**Crystals that contain indium: mean nearest-neighbour distance, formation energy and density**

For this exercise I calculated the mean nearest-neighbour distance, formation energy and density of 9 crystals that contain indium with SevenNet-l3i5, running SevenNet 0.13.0, and collected the results in the table below. Unlike the other columns, the mean atomic mass needs no calculation beyond the formula.

| crystal | structure | mean atomic mass (u) | mean nearest-neighbour distance (Å) | formation energy (eV/atom) | density (g/cm³) |
|---|---|---|---|---|---|
| Sc3AlInN5 | Imm2 | 35 | 2.1890 | −1.281 | 5.092 |
| ScGa2InN4 | P-42m | 44 | 2.0306 | −0.601 | 5.483 |
| AlIn3O6 | R32 | 47 | 2.0330 | −1.880 | 6.450 |
| Y4AlInN6 | Pmmm | 48 | 2.3178 | −1.179 | 5.915 |
| InBiO3 | Pnma | 74 | 2.2151 | −1.368 | 8.698 |
| In4Sb2AsP | R3m | 101 | 2.7153 | −0.145 | 5.198 |
| In2Ni3Bi2 | C2/m | 118 | 2.6785 | −0.074 | 9.893 |
| InCoAu2Sn | P3m1 | 137 | 2.7460 | 0.142 | 11.030 |
| InCoAu2Sb | P3m1 | 138 | 2.7296 | 0.176 | 10.825 |

- Of all entries, InCoAu2Sn has the largest mean nearest-neighbour distance, at 2.7460 Å, and ScGa2InN4 the smallest, at 2.0306 Å.
- Crystals with a larger mean nearest-neighbour distance mostly have a higher mean atomic mass as well.
- Compare Sc3AlInN5 with ScGa2InN4: with mean nearest-neighbour distance values of 2.1890 Å and 2.0306 Å, the mean nearest-neighbour distance of Sc3AlInN5 is larger. Its mean atomic mass, however, is lower, at 35 u against 44 u.

Keep in mind that these calculations say nothing about whether each crystal can actually be made. Some are known only on paper.